Crystals of space group Cmce: volume per atom and density

Calculated values of volume per atom and density are given for 17 crystals of space group Cmce. All calculations were carried out in the unnamed plane-wave code at the PBEsol level.

| crystal | volume per atom (Å³) | density (g/cm³) |
|---|---|---|
| Re | 16.5 | 18.79 |
| Ru | 14.3 | 11.76 |
| Tl | 32.7 | 10.37 |
| Pb | 35.3 | 9.76 |
| Co | 11.0 | 8.86 |
| Mn | 10.9 | 8.36 |
| Sb | 29.7 | 6.81 |
| In | 28.3 | 6.75 |
| Ga | 19.0 | 6.07 |
| As | 21.8 | 5.72 |
| I | 39.7 | 5.31 |
| Br | 30.8 | 4.30 |
| B | 6.3 | 2.85 |
| Rb | 88.6 | 1.60 |
| K | 72.1 | 0.90 |
| N | 29.4 | 0.79 |
| H | 13.9 | 0.12 |

Of all entries, Rb has the largest volume per atom, at 88.6 Å³, and B the smallest, at 6.3 Å³. In this table, the volume per atom does not follow the density in any clear way. Densities are derived by dividing the mean atomic mass by the volume per atom and multiplying by 1.6605, the mass being given in u, the volume in Å³ and the density in g/cm³.